Computed values for crystals of two elements: formation energy and mean nearest-neighbour distance

The table lists the formation energy and mean nearest-neighbour distance of 12 crystals of two elements, calculated with PET-OMat-S in UPET.

```
crystal  structure  formation energy (eV/atom)  mean nearest-neighbour distance (Å)
CdAg2     P6_3/mmc                        0.04                                2.880
Al7Si       P4/mmm                        0.04                                2.814
ZrSe2       Pca2_1                       -1.21                                2.668
MnCo     CsCl type                       -0.06                                2.469
TiAu          Pmma                       -0.41                                2.834
Pt2Si         Pnnm                       -0.49                                2.429
Ag6Au7        R-3m                        0.00                                2.804
SrP6         Pm-3m                        0.44                                2.335
Ni3Pt2        C2/m                       -0.08                                2.575
VCu      CsCl type                        0.30                                2.565
VAu4          I4/m                       -0.03                                2.834
TmMg     CsCl type                       -0.06                                3.245
```

Of the crystals in the table, SrP6 has the highest formation energy (0.44 eV/atom) and ZrSe2 has the lowest formation energy (-1.21 eV/atom). In this table, the formation energy and the mean nearest-neighbour distance show no clear relation to each other.